Calculated minimum optical phonon frequency, mean nearest-neighbour distance and density of states near the Fermi level for crystals of two elements

I calculated the minimum optical phonon frequency, mean nearest-neighbour distance and density of states near the Fermi level for 7 crystals of two elements with PBEsol, using the unnamed plane-wave code, and put the results in the table below. Mean atomic mass is just worked out from the formula, so it isn't a computed result like the other columns.

```
crystal           min. optical phonon at Γ (cm⁻¹)  mean atomic mass (u)  mean nearest-neighbour distance (Å)  DOS within 0.2 eV of the Fermi level (states/eV per atom)
MgSb2 (I4/mcm)                             −41.36                 89.27                                2.914                                                       0.45
Nb2Au3 (I4/mmm)                             62.06                155.34                                2.854                                                       0.68
Ti2Ta3 (I4/mmm)                             67.21                127.72                                2.801                                                       1.91
Sc2Si (P6_3/mmc)                           146.50                 39.33                                2.774                                                       1.26
VW3 (Cmmm)                                  98.80                150.62                                2.647                                                       0.48
Zn2Ag (I4/mcm)                             −33.85                 79.54                                2.596                                                       0.29
Ge5Sn (Imm2)                                59.06                 80.31                                2.485                                                       0.04
```

As a rule, a higher minimum optical phonon frequency goes along with a higher density of states near the Fermi level in this table, though it doesn't hold for every pair. Ge5Sn doesn't fit that tendency. Its minimum optical phonon frequency is higher than that of MgSb2 (59.06 cm⁻¹ against −41.36 cm⁻¹), yet its density of states near the Fermi level is lower (0.04 states/eV per atom against 0.45 states/eV per atom). The highest density of states near the Fermi level here belongs to Ti2Ta3, at 1.91 states/eV per atom. The lowest density of states near the Fermi level belongs to Ge5Sn, at 0.04 states/eV per atom. One thing to keep in mind with these phonon frequencies: the negative ones stand for imaginary frequencies, which point to the structure being unstable in this form.